BLYP calculations in Quantum ESPRESSO supplied the volume per atom and minimum direct gap of the 6 crystals of four elements in the following table. With BLYP, volumes are generally somewhat overestimated, which makes the densities slightly too low.

```
crystal    structure  volume per atom (Å³)  minimum direct gap (eV)
GaInCu2O4      P-3m1                 13.26                    0.790
ZnCd3SeS3       P3m1                 26.96                    0.817
Mg2HfTiO6      Fm-3m                 12.70                    1.175
NaScTeS          R3m                 25.81                    1.245
ScGaCu2O4      P-3m1                 12.67                    1.262
AlGaCu2O4      P-3m1                 11.20                    1.887
```

AlGaCu2O4 shows the largest minimum direct gap in the table (1.887 eV), GaInCu2O4 the smallest (0.790 eV). Sorting the table by minimum direct gap shows the volume per atom decreasing for the most part.

A departure from this is found for ZnCd3SeS3 and GaInCu2O4. Although the minimum direct gap of ZnCd3SeS3 is larger (0.817 eV versus 0.790 eV), its volume per atom is larger (26.96 Å³ versus 13.26 Å³). With nearly equal minimum direct gap, 1.245 eV for NaScTeS and 1.262 eV for ScGaCu2O4, the two crystals differ clearly in volume per atom: 25.81 Å³ against 12.67 Å³.